**Crystals of the CdI2 type compared by density of states near the Fermi level and minimum optical phonon frequency**

We start from 10 crystals of the CdI2 type. For each of them the table gives the density of states near the Fermi level and minimum optical phonon frequency, calculated at the PBE level with GPAW 26.7.0.

| crystal | DOS within 0.2 eV of the Fermi level (states/eV per atom) | min. optical phonon at Γ (cm⁻¹) |
|---|---|---|
| LiAu2 | 0.26 | 35 |
| LiAg2 | 0.30 | 52 |
| LiCu2 | 0.30 | 85 |
| Ti2O | 0.37 | 160 |
| Nb2N | 0.39 | 152 |
| Al2Ge | 0.42 | 62 |
| Al2Sn | 0.49 | 48 |
| NbMo2 | 0.56 | 197 |
| AuPt2 | 1.21 | 55 |
| PdPt2 | 1.91 | 66 |

For these crystals, the density of states near the Fermi level and the minimum optical phonon frequency appear to vary independently of each other. The density of states near the Fermi level is highest for PdPt2, at 1.91 states/eV per atom, and lowest for LiAu2, at 0.26 states/eV per atom.